**Calculated net spin moments per atom for crystals of two elements**

The workflow computed net spin moments per atom for 11 crystals of two elements. It used WC as the method and FLEUR as the program. The results are collected in the following table. PBEsol was used for an earlier relaxation of the crystal structures. Unlike the other values, the mean atomic mass requires no calculation. The formula determines it.

| crystal | structure | net moment per atom (μB) | mean atomic mass (u) |
|---|---|---|---|
| FeSn2 | I4/mcm | 0.000 | 97.8 |
| CrSe | NiAs type | 0.000 | 65.5 |
| NiCu | CsCl type | 0.008 | 61.1 |
| NbCo2 | P6_3/mmc | 0.123 | 70.3 |
| CrH2 | fluorite | 0.190 | 18.0 |
| TiBr2 | fluorite | 0.667 | 69.2 |
| CoIr | WC type | 0.822 | 125.6 |
| CoCu | P4/mmm | 0.836 | 61.2 |
| Cr2O3 | R-3c | 1.200 | 30.4 |
| TaFe3 | Fm-3m | 1.246 | 87.1 |
| MnFe3 | P2/m | 1.738 | 55.6 |

NiCu and CoCu stand close together in mean atomic mass, at 61.1 u and 61.2 u. In net spin moment per atom they are clearly apart, at 0.008 μB and 0.836 μB. No clear tendency links the mean atomic mass to the net spin moment per atom in these data.